**Computed values for crystals of space group Cmmm that contain oxygen: band gaps**

For 6 crystals of space group Cmmm that contain oxygen, the band gaps were calculated with optB88-vdW, using VASP, and are collected in the table below. Before these calculations, the structures had been relaxed with PBE. The mean atomic mass is not a result of the calculations. It follows directly from the chemical formula.

| crystal | band gap (eV) | mean atomic mass (u) |
|---|---|---|
| TaBiO4 | 1.85 | 76 |
| BaSrHf2O6 | 3.63 | 68 |
| Ta2O5 | 2.18 | 63 |
| TaAsO4 | 1.07 | 53 |
| TaPO4 | 0.00 | 46 |
| Ti3GeO8 | 1.47 | 29 |

The band gap mostly follows the mean atomic mass: crystals with a higher mean atomic mass generally show a larger band gap. Compare TaBiO4 with BaSrHf2O6: the mean atomic mass is higher for TaBiO4 (76 u) than for BaSrHf2O6 (68 u), while the band gap of TaBiO4 (1.85 eV) is smaller than that of BaSrHf2O6 (3.63 eV). This is an exception to the tendency. No crystal in the table has a band gap above that of BaSrHf2O6, which is 3.63 eV, and none has one below that of TaPO4, which is 0.00 eV.